Density and volume per atom of crystals that contain zirconium

For 8 crystals that contain zirconium, the density and volume per atom were calculated with PBE using the unnamed plane-wave code, and the results are collected in the table. The mean atomic mass was derived from the formula of each crystal rather than calculated.

```json
[
  {"crystal": "ZrAl3B3N (R3m)", "mean atomic mass (u)": 27.3, "density (g/cm³)": 3.53, "volume per atom (Å³)": 12.86},
  {"crystal": "ZrH4 (P-6m2)", "mean atomic mass (u)": 19.1, "density (g/cm³)": 3.94, "volume per atom (Å³)": 8.03},
  {"crystal": "Y2Zr (antifluorite)", "mean atomic mass (u)": 89.7, "density (g/cm³)": 4.37, "volume per atom (Å³)": 34.08},
  {"crystal": "ZrS3 (P6_3/mmc)", "mean atomic mass (u)": 46.9, "density (g/cm³)": 4.55, "volume per atom (Å³)": 17.11},
  {"crystal": "ZrGaH4 (P4/mmm)", "mean atomic mass (u)": 27.5, "density (g/cm³)": 5.01, "volume per atom (Å³)": 9.12},
  {"crystal": "Zr2TiC3 (P-3m1)", "mean atomic mass (u)": 44.4, "density (g/cm³)": 6.09, "volume per atom (Å³)": 12.11},
  {"crystal": "Zr2CdSnTe4 (I-42m)", "mean atomic mass (u)": 115.5, "density (g/cm³)": 6.42, "volume per atom (Å³)": 29.86},
  {"crystal": "ZrHf2C3 (I4/mmm)", "mean atomic mass (u)": 80.7, "density (g/cm³)": 10.52, "volume per atom (Å³)": 12.74}
]
```

Of the crystals in the table, Y2Zr had the largest volume per atom, at 34.08 Å³, and ZrH4 the smallest volume per atom, at 8.03 Å³. The mean atomic mass and the volume per atom mostly rose together: crystals with a higher mean atomic mass generally showed a larger volume per atom. Comparing Zr2TiC3 with ZrAl3B3N went against the tendency: the mean atomic mass of Zr2TiC3 was higher (44.4 u against 27.3 u), yet its volume per atom was smaller (12.11 Å³ against 12.86 Å³).